# Computed mean nearest-neighbour distance, band gap and density of crystals of space group R3m

The table lists the mean nearest-neighbour distance, band gap and density of 8 crystals of space group R3m, calculated with r2SCAN in VASP. The formula alone fixes the mean atomic mass, so it is not a calculated result.

| crystal | mean nearest-neighbour distance (Å) | mean atomic mass (u) | band gap (eV) | density (g/cm³) |
|---|---|---|---|---|
| ZnCuSe2 | 2.396 | 71.72 | 0.00 | 5.6 |
| NaTiO2 | 2.130 | 25.71 | 0.00 | 4.0 |
| Sr2AgPt | 2.965 | 119.55 | 0.00 | 5.6 |
| Sc2SeC | 2.250 | 45.22 | 1.01 | 3.5 |
| NaAgBrCl | 2.819 | 61.55 | 2.87 | 4.4 |
| CuGeBiSe | 2.495 | 106.03 | 0.00 | 6.8 |
| HfVCN | 2.152 | 63.86 | 0.00 | 10.2 |
| Mg4CdSe2S3 | 2.487 | 46.38 | 2.77 | 3.1 |

Of all entries, Sr2AgPt reaches the largest mean nearest-neighbour distance (2.965 Å), while NaTiO2 stays at the smallest (2.130 Å). A larger mean nearest-neighbour distance tends to go with a higher mean atomic mass.

NaAgBrCl and ZnCuSe2 go against this tendency: NaAgBrCl has the larger mean nearest-neighbour distance (2.819 Å against 2.396 Å), yet its mean atomic mass is lower (61.55 u against 71.72 u). A further counterexample comes from Mg4CdSe2S3 and HfVCN. The mean nearest-neighbour distance of Mg4CdSe2S3 (2.487 Å) exceeds that of HfVCN (2.152 Å), yet Mg4CdSe2S3 has a mean atomic mass of 46.38 u, which is lower than the 63.86 u of HfVCN. NaTiO2 and HfVCN match closely in mean nearest-neighbour distance, 2.130 Å against 2.152 Å, but not in mean atomic mass, 25.71 u against 63.86 u.